Films that contain tellurium: computed electron affinity, ionisation energy and band gap

Each row is one of 12 films that contain tellurium. The columns hold the electron affinity, ionisation energy and band gap. We calculated them in GPAW 26.7.0 with WC. We did not relax the structures with the same method. That step was done with r2SCAN.

```
crystal          crystal structure    film  electron affinity (eV)  ionisation energy (eV)  band gap (eV)
Ca2TeSe(11-20)                 R3m   4.7 Å                    2.71                     5.3            2.6
MgZn2Te3(100)                 Imm2   8.7 Å                    3.38                     5.4            2.1
HgZnTe2(11-20)                 R3m   4.4 Å                    3.45                     5.2            1.8
TiRuTe(110)           half-Heusler  10.7 Å                    3.83                     4.1            0.3
Cd2TeSe(100)                P4/nmm   8.3 Å                    3.88                     4.9            1.0
GeSnTeSe(11-20)                R3m   4.2 Å                    3.88                     4.8            0.9
MgHgTeSe(11-20)                R3m   6.7 Å                    3.92                     5.4            1.4
Zn4TeSe2S(100)               I-42m  11.4 Å                    3.95                     4.7            0.7
ZnCdTeSe(11-20)                R3m   8.6 Å                    4.05                     5.5            1.4
AgInTe2(110)                 I-42d   9.1 Å                    4.14                     5.2            1.1
Cd3TeSeS(100)                 Imm2   8.7 Å                    4.30                     5.4            1.1
CdSiTeC(11-20)                 R3m   7.8 Å                    4.39                     5.1            0.7
```

- Crystals with a larger band gap tend to have a higher ionisation energy as well.
- Take Ca2TeSe(11-20) and ZnCdTeSe(11-20). The band gap of Ca2TeSe(11-20) is larger, 2.6 eV against 1.4 eV. But its ionisation energy is lower, 5.3 eV against 5.5 eV.
- The largest band gap belongs to Ca2TeSe(11-20) (2.6 eV). The smallest band gap belongs to TiRuTe(110) (0.3 eV).